## Work function, density of states near the Fermi level and surface energy of films with (100) faces that contain germanium

Here we look at 9 films with (100) faces that contain germanium. For each one, the work function, density of states near the Fermi level and surface energy were computed with PBEsol, using VASP, and the results are collected in the table.

| crystal | crystal structure | film | work function (eV) | DOS within 0.2 eV of the Fermi level (states/eV per atom) | surface energy (J/m²) |
|---|---|---|---|---|---|
| NiPtSiGe(100) | Pmn2_1 | 8.7 Å | 4.881 | 0.5 | 1.7 |
| PtGe(100) | Pnma | 8.6 Å | 4.878 | 0.4 | 1.5 |
| CoPtSiGe(100) | Pmn2_1 | 5.2 Å | 4.812 | 0.6 | 1.9 |
| MoSiGe(100) | I4mm | 11.4 Å | 4.768 | 0.6 | 2.6 |
| PdGe(100) | Pnma | 8.6 Å | 4.670 | 0.4 | 1.6 |
| NiPdSiGe(100) | Pmn2_1 | 6.7 Å | 4.629 | 0.4 | 1.6 |
| TaMnGe4(100) | C2/m | 16.5 Å | 4.561 | 0.5 | 1.2 |
| Si3GeC2(100) | I-4m2 | 8.2 Å | 4.531 | 0.2 | 1.3 |
| LaFeGe3(100) | I4mm | 8.6 Å | 3.955 | 0.7 | 1.3 |

For surface energy, the table runs from 1.2 J/m² for TaMnGe4(100) up to 2.6 J/m² for MoSiGe(100). There is a tendency here, though not a strict law. A higher surface energy generally goes with a larger work function.

The trend breaks for MoSiGe(100) and NiPtSiGe(100): MoSiGe(100) has a higher surface energy (2.6 J/m², against 1.7 J/m² for NiPtSiGe(100)), but the work function of MoSiGe(100) is smaller, at 4.768 eV against 4.881 eV. A mean surface energy of 1.8 J/m² for the 5 crystals that contain silicon stands against 1.4 J/m² for all the others.